This table holds calculated mean nearest-neighbour distance and surface energy for 8 films with (001) faces, obtained with EAM in LAMMPS.

```
crystal,crystal structure,film,mean nearest-neighbour distance (Å),surface energy (J/m²)
Co2Cu(001),P2/m,18.5 Å,2.494,1.69
Al(001),fcc,6.0 Å,2.814,0.94
WMo(001),P2_1/m,10.4 Å,2.693,2.49
NiCu4(001),C2/m,16.3 Å,2.518,2.28
Al4Cu(001),Immm,21.1 Å,2.653,1.02
Pd2Pt3(001),C2/m,13.1 Å,2.714,2.03
Cu(001),fcc,7.3 Å,2.539,1.29
Ta(001),bcc,14.8 Å,2.843,2.28
```

Of all entries, the mean nearest-neighbour distance was largest for Ta(001) (2.843 Å) and smallest for Co2Cu(001) (2.494 Å). Across the table, the surface energy gave no clear indication of the mean nearest-neighbour distance.